Minimum direct gap and effective hole mass in a set of crystals of two elements

The minimum direct gap and effective hole mass tabulated here were calculated for 19 crystals of two elements. The calculations used rev-vdW-DF2 and were run in CP2K 2026.2. Of the quantities tabulated, only the mean atomic mass is obtained from the formula rather than calculated.

```
crystal,structure,minimum direct gap (eV),hole mass (mₑ),mean atomic mass (u)
SiS2,Ibam,2.927,1.5,31
GaN,zinc blende,1.415,0.3,42
SrSe,rock salt,2.674,0.4,83
GeF2,P2_12_12_1,4.431,2.5,37
TiO2,I4_1/amd,2.372,1.4,27
InCl,I4/mmm,1.608,0.6,75
InP,zinc blende,0.318,0.1,73
BaSe3,P4/mbm,0.962,0.6,94
SiSe2,C222_1,1.710,1.7,62
Cu2O,Pn-3m,0.440,0.4,48
HgCl,I4/mmm,2.734,1.1,118
SiGe2,I-4m2,0.562,0.1,58
V2O5,P2_1/m,1.702,2.7,26
WSe2,P6_3/mmc,1.512,0.9,114
Si2Sn,Imm2,0.755,0.1,58
NaN3,C2/m,4.366,2.3,16
AlP,wurtzite,2.419,0.4,29
B2Te5,I4/m,0.988,0.3,94
CaO,rock salt,4.070,0.8,28
```

There is a general tendency for the minimum direct gap to be larger where the effective hole mass is larger, although the pattern is not strict. An exception is V2O5 compared with CaO: although the effective hole mass of V2O5 is larger (2.7 mₑ against 0.8 mₑ), its minimum direct gap is smaller (1.702 eV against 4.070 eV).